This table contains 12 crystals of space group R-3m that contain potassium together with their density, mean nearest-neighbour distance and band gap. None of the values were taken from elsewhere, since I calculated all of them with PBE in CP2K 2026.2.

| crystal | density (g/cm³) | mean nearest-neighbour distance (Å) | band gap (eV) |
|---|---|---|---|
| KNaCl2 | 1.990 | 2.9784 | 4.90 |
| K | 0.855 | 4.7362 | 0.00 |
| KLaCl4 | 2.832 | 2.9364 | 4.71 |
| RbKCd2O3 | 3.131 | 2.4459 | 0.00 |
| KYF4 | 3.412 | 2.3207 | 7.12 |
| K4PdPtF12 | 3.692 | 2.1897 | 1.62 |
| KAsS2 | 3.133 | 2.7691 | 1.02 |
| KYS2 | 3.058 | 2.8760 | 2.36 |
| KInS2 | 3.659 | 2.8170 | 1.79 |
| K4CdP2 | 2.120 | 2.9432 | 0.78 |
| KPd2O3 | 4.756 | 2.1679 | 0.22 |
| K4ZnP2 | 1.909 | 2.8596 | 0.93 |

Crystals with a higher density mostly have a smaller mean nearest-neighbour distance, though this is a tendency and not a strict rule. An example that breaks the pattern is KLaCl4 compared with K4ZnP2. Its density (2.832 g/cm³) is higher than that of K4ZnP2 (1.909 g/cm³), and still its mean nearest-neighbour distance (2.9364 Å) is larger than the 2.8596 Å of K4ZnP2. I found the highest density for KPd2O3, at 4.756 g/cm³, while the lowest belongs to K, at 0.855 g/cm³. With PBE, calculated volumes tend to be slightly too large, so the densities come out slightly too low.